Below are change in volume per atom and distance to the site's neighbours for 8 point defects in crystals that contain tin. All numbers come from PET-MAD-S 1.6+D3(BJ) calculations run in UPET 0.3.1.

| crystal | crystal structure | defect | change in volume (%) | mean distance to neighbours (Å) |
|---|---|---|---|---|
| PtSnS4 | P2/m | Te-doped, cell of 24 atoms | 2.732 | 2.79 |
| SnO2 | rutile | 25% F, +3% biaxial strain in the (001) plane | 5.720 | 2.25 |
| GeSn4C3 | P-43m | B-doped, cell of 32 atoms | -2.803 | 2.21 |
| Cu2ZnSnS4 | I-4 | 20% Si | -2.054 | 2.16 |
| Ba2TiSnO6 | Fm-3m | Ga-doped, cell of 40 atoms | -1.064 | 2.05 |
| HfSnS4 | P2/m | Sc-doped, +1.5% biaxial strain in the (100) plane, cell of 24 atoms | -0.785 | 2.59 |
| Sn4Se3S5 | P3m1 | Sb-doped, cell of 36 atoms | 0.017 | 2.62 |
| GeSn4Se5S5 | P3m1 | 6.67% Cl | 0.353 | 2.76 |

At 2.79 Å, the distance to the site's neighbours of Te-doped PtSnS4 is the largest in the set, while Ga-doped Ba2TiSnO6 sits at the bottom with 2.05 Å. Crystals with a larger distance to the site's neighbours mostly have a larger change in volume per atom as well, though not in every case. B-doped GeSn4C3 and Ga-doped Ba2TiSnO6 go against this: B-doped GeSn4C3 has the larger distance to the site's neighbours (2.21 Å against 2.05 Å), yet its change in volume per atom is smaller, -2.803 % against -1.064 %. Mean distance to the site's neighbours: 2.58 Å for the 5 crystals that contain sulfur, 2.17 Å for all others.